# Calculated lattice parameter a and minimum direct gap of crystals of space group P4/mmm that contain nitrogen

Below are the lattice parameter a and minimum direct gap of 6 crystals of space group P4/mmm that contain nitrogen. All values come from PBEsol calculations run in CP2K.

```
crystal  a (Å)  minimum direct gap (eV)
BaTaNO2  4.084                    0.294
TaPbNO2  4.003                    0.467
CaTaNO2  3.941                    0.465
ScInN2   3.231                    0.759
ScAlN2   3.042                    0.582
GaAlN2   2.941                    1.976
```

Of all entries, BaTaNO2 has the largest lattice parameter a (4.084 Å) and GaAlN2 the smallest (2.941 Å). Crystals with a larger lattice parameter a mostly have a smaller minimum direct gap. TaPbNO2 and CaTaNO2 go against this tendency. The lattice parameter a of TaPbNO2 is larger (4.003 Å against 3.941 Å), yet its minimum direct gap is larger: 0.467 eV against 0.465 eV.

Some of these crystals exist only on paper. Calculations like these do not show whether they can be made.